For 10 crystals that contain barium, the transverse speed of sound and elastic constant C11 were calculated in GPAW 26.7.0 at the PBEsol level and are listed below.

```
crystal,structure,transverse speed of sound (km/s),C11 (GPa)
Ba2HF3,R3m,2.288,86
BaPbBi2,P4/mmm,1.394,58
Ba3As2S8,P-3m1,2.074,57
BaO,rock salt,2.566,140
BaSi2,P-3m1,2.951,116
BaZrO3,cubic perovskite,3.986,324
BaSrTiO4,I4mm,3.435,241
Ba2YTaO6,Fm-3m,3.488,309
BaNaVF6,P312,2.239,72
Ba2YBiO6,Fm-3m,3.240,254
```

Elastic constant C11 and transverse speed of sound tend to rise together here, with some exceptions. One exception: BaPbBi2 has the higher elastic constant C11 (58 GPa against 57 GPa for Ba3As2S8), yet its transverse speed of sound (1.394 km/s) is lower than that of Ba3As2S8 (2.074 km/s). The highest elastic constant C11 in the table belongs to BaZrO3 (324 GPa), the lowest to Ba3As2S8 (57 GPa).